Calculated mean nearest-neighbour distance, minimum direct gap and surface energy of films with (11-20) faces that contain phosphorus

Below are the calculated mean nearest-neighbour distance, minimum direct gap and surface energy of 11 films with (11-20) faces that contain phosphorus. All values were obtained with PBE in GPAW 26.7.0.

| crystal | crystal structure | film | mean nearest-neighbour distance (Å) | minimum direct gap (eV) | surface energy (J/m²) |
|---|---|---|---|---|---|
| AlInAsP(11-20) | R3m | 4.1 Å | 2.4100 | 1.990 | 0.45 |
| B2SbP(11-20) | P3m1 | 3.5 Å | 1.9369 | 0.840 | 0.69 |
| CaCd2P2(11-20) | P-3m1 | 6.5 Å | 2.6692 | 0.465 | 0.75 |
| InP(11-20) | wurtzite | 4.2 Å | 2.5057 | 2.032 | 0.44 |
| Al3AsP2(11-20) | P3m1 | 5.9 Å | 2.3755 | 0.466 | 0.87 |
| In3As2P(11-20) | P3m1 | 6.5 Å | 2.6117 | 0.899 | 0.52 |
| GaAlP2(11-20) | P3m1 | 7.7 Å | 2.3491 | 1.966 | 0.72 |
| Li3P(11-20) | P6_3/mmc | 10.6 Å | 2.4362 | 0.952 | 0.74 |
| ScAl2P3(11-20) | P-6m2 | 3.6 Å | 2.4155 | 0.594 | 0.59 |
| Li3LaSbP(11-20) | P3m1 | 8.9 Å | 2.6275 | 0.902 | 0.68 |
| AlIn2P3(11-20) | P3m1 | 4.1 Å | 2.4133 | 2.111 | 0.52 |

Where the minimum direct gap is larger, the surface energy is usually lower. Li3P(11-20) and ScAl2P3(11-20) run against this tendency: Li3P(11-20) has the larger minimum direct gap (0.952 eV against 0.594 eV), yet its surface energy is higher (0.74 J/m² against 0.59 J/m²).

GaAlP2(11-20) and In3As2P(11-20) form a further exception: GaAlP2(11-20) has the larger minimum direct gap (1.966 eV against 0.899 eV), yet its surface energy is higher than that of In3As2P(11-20) (0.72 J/m² against 0.52 J/m²). AlInAsP(11-20) and GaAlP2(11-20) have nearly the same minimum direct gap (1.990 eV and 1.966 eV), but their surface energy differs clearly: 0.45 J/m² against 0.72 J/m². The largest minimum direct gap in the table belongs to AlIn2P3(11-20), at 2.111 eV. The smallest minimum direct gap belongs to CaCd2P2(11-20), at 0.465 eV.